## Formation energy, density and mean nearest-neighbour distance of crystals of space group P3m1

For 7 crystals of space group P3m1, formation energy, density and mean nearest-neighbour distance were computed using PBE in VASP, and the results are collected below. Mean atomic masses come from the formulas, not from the calculations.

```
crystal     mean atomic mass (u)  formation energy (eV/atom)  density (g/cm³)  mean nearest-neighbour distance (Å)
Zr5TaC4                     68.5                      -0.677            7.345                               2.2519
MgZn5Se3S3                  57.0                      -0.843            4.228                               2.4133
Mg5HgTe6                    90.6                      -0.753            4.316                               2.8255
ZrGe2Sn                     88.8                      -0.072            6.058                               2.7965
ZrSi2Ge2C                   50.8                       0.153            5.011                               2.2265
MgCdSe2                     73.7                      -0.935            4.315                               2.6220
HfSi2GeTe8                 110.7                       0.278            2.729                               2.5601
```

A larger mean nearest-neighbour distance tends to come with a higher mean atomic mass in this set. Compare ZrGe2Sn with HfSi2GeTe8. The mean nearest-neighbour distance of ZrGe2Sn is 2.7965 Å, that of HfSi2GeTe8 2.5601 Å, and yet the mean atomic mass of ZrGe2Sn (88.8 u) is lower than that of HfSi2GeTe8 (110.7 u).

These calculations say nothing about whether every crystal here can be made. Several may exist only on paper.